Titanium-doped crystals that contain oxygen: substitution energy and maximum atomic spin moment

Each row is one of 11 titanium-doped crystals that contain oxygen. The columns give substitution energy and maximum atomic spin moment. Every value was calculated with PBEsol, using Quantum ESPRESSO.

| crystal | crystal structure | defect | substitution energy (eV) | max. spin moment of an atom (μB) |
|---|---|---|---|---|
| AlFeBi2O6 | R3 | Ti-doped, cell of 40 atoms | −3.44 | 3.64 |
| VMnCuO4 | Cmcm | Ti-doped, cell of 28 atoms | −1.37 | 3.61 |
| K2V2MnO7 | P-42_1m | Ti-doped, cell of 24 atoms | −0.82 | 3.40 |
| LaCrO3 | R-3c | Ti-doped, cell of 40 atoms | −2.18 | 2.19 |
| LaAl2BiO6 | R32 | Ti-doped, cell of 40 atoms | −1.81 | 0.74 |
| ScAlO3 | R3 | Ti-doped, cell of 40 atoms | 2.16 | 0.56 |
| LaCuSeO | P4/nmm | Ti-doped, cell of 32 atoms | 2.63 | 0.49 |
| KLiNb2O6 | C2 | Ti-doped, cell of 30 atoms | 1.24 | 0.41 |
| Sr3V2O8 | R-3m | Ti-doped, cell of 26 atoms | 1.64 | 0.20 |
| LaYNb2O8 | C2 | Ti-doped, cell of 24 atoms | 1.73 | 0.12 |
| LiNbZnO4 | P4_122 | Ti-doped, cell of 28 atoms | 1.48 | 0.11 |

Sorting by substitution energy roughly reverses the order by maximum atomic spin moment. The crystals with a higher substitution energy mostly show a smaller maximum atomic spin moment. The trend fails for Ti-doped LaCuSeO and Ti-doped LiNbZnO4. By substitution energy, Ti-doped LaCuSeO is ahead: 2.63 eV against 1.48 eV. By maximum atomic spin moment, the result is larger for Ti-doped LaCuSeO: 0.49 μB against 0.11 μB. The 3 crystals that contain niobium have a mean maximum atomic spin moment of 0.21 μB. The others average 1.85 μB. No crystal here exceeds Ti-doped AlFeBi2O6 in maximum atomic spin moment, at 3.64 μB. None falls below Ti-doped LiNbZnO4, at 0.11 μB.

The defects are neutral. Their energies refer to atoms exchanged with the pure elements.